**Results for crystals of space group P3m1: elastic constant C13 and elastic constant C12**

In the table below are the elastic constant C13 and elastic constant C12 of 13 crystals of space group P3m1. These values were not taken from elsewhere but calculated by us with PET-OMat-S in UPET. We list the mean atomic mass only for reference, since it follows from the chemical formula and not from the calculations.

| crystal | mean atomic mass (u) | C13 (GPa) | C12 (GPa) |
|---|---|---|---|
| Si3Ge4Pb | 72.7 | 40.71 | 30.43 |
| Zn4Hg4SeS7 | 85.5 | 38.23 | 40.83 |
| CoNiPCl | 46.0 | 55.85 | 41.04 |
| Zn2CdHgS4 | 71.5 | 38.76 | 43.55 |
| MgCd2HgS4 | 72.2 | 36.54 | 44.96 |
| Mg5HgS6 | 42.9 | 37.76 | 45.62 |
| ZnCrSe2 | 68.8 | 42.01 | 45.63 |
| Al3BSbP3 | 38.3 | 49.74 | 48.13 |
| V3Al2WC2 | 51.8 | 109.67 | 79.50 |
| Y2ScAlIn4N8 | 51.3 | 88.74 | 90.52 |
| VSi5C6 | 22.0 | 75.76 | 108.24 |
| CuAuPd2 | 118.3 | 108.73 | 133.77 |
| NiCuMo | 72.7 | 110.68 | 201.69 |

In most cases, the crystals whose elastic constant C13 is higher are also those whose elastic constant C12 is higher. Against this trend, Si3Ge4Pb combines a higher elastic constant C13 than MgCd2HgS4 (40.71 GPa versus 36.54 GPa) with an elastic constant C12 that is lower (30.43 GPa versus 44.96 GPa). V3Al2WC2 and NiCuMo have almost the same elastic constant C13 (109.67 GPa and 110.68 GPa), yet their elastic constant C12 differs clearly, at 79.50 GPa and 201.69 GPa.